Static permittivity, refractive index and mean nearest-neighbour distance for a set of crystals that contain phosphorus

This table holds calculated static permittivity, refractive index and mean nearest-neighbour distance for 9 crystals that contain phosphorus. The method is r2SCAN+D3(BJ), the unnamed program. The mean atomic mass needs no calculation beyond the formula.

```
crystal               static relative permittivity  long-wavelength refractive index  mean atomic mass (u)  mean nearest-neighbour distance (Å)
MgGeP2 (I-42d)                               10.52                               2.9                    40                                 2.37
CdP2 (Pna2_1)                                10.47                               3.0                    58                                 2.29
BP (wurtzite)                                 8.78                               2.9                    21                                 1.95
GaP (wurtzite)                               10.99                               3.0                    50                                 2.35
Ga2InP3 (I-4m2)                              11.82                               3.1                    58                                 2.39
CuPN2 (I-42d)                                10.16                               2.5                    31                                 1.75
B2AsP (Cm)                                    9.03                               3.0                    32                                 1.98
AlGa4InP6 (R3)                               11.04                               3.0                    51                                 2.37
MgGeAsP (I2_12_12_1)                         11.19                               3.0                    51                                 2.41
```

The mean nearest-neighbour distance is largest for MgGeAsP and smallest for CuPN2, at 2.41 Å and 1.75 Å. A larger mean nearest-neighbour distance tends to go with a higher static permittivity. One exception is MgGeP2. Its mean nearest-neighbour distance is larger than that of GaP, 2.37 Å against 2.35 Å, but its static permittivity is lower, 10.52 against 10.99.